The table lists the density, elastic constant C44 and Young's modulus of 7 crystals of space group P-6m2 that contain lead. All values were calculated with PET-MAD-S 1.6 in UPET 0.3.1.

| crystal | density (g/cm³) | C44 (GPa) | Young's modulus (GPa) |
|---|---|---|---|
| Ge2Pb | 6.69 | 18 | 57.4 |
| Sr2Ag2PbAs | 6.75 | 25 | 59.5 |
| KPb2PCl2 | 5.31 | 18 | 37.0 |
| Na8Li3InPb4 | 4.17 | 9 | 17.9 |
| RbPb2PBr2 | 5.91 | 20 | 37.1 |
| BaPtPb | 9.63 | 22 | 32.8 |
| BaAlPb | 6.08 | 24 | 59.5 |

BaPtPb has the highest density in the table, 9.63 g/cm³. The lowest density belongs to Na8Li3InPb4, with 4.17 g/cm³. The density and the elastic constant C44 mostly rise together. A crystal with a higher density usually has a higher elastic constant C44. The trend has exceptions. One is Ge2Pb. Its density is 6.69 g/cm³, above the 5.91 g/cm³ of RbPb2PBr2. But its elastic constant C44, 18 GPa, is lower than the 20 GPa of RbPb2PBr2. Ge2Pb and Sr2Ag2PbAs have nearly the same density, 6.69 g/cm³ and 6.75 g/cm³. Their elastic constant C44 differs clearly: 18 GPa against 25 GPa.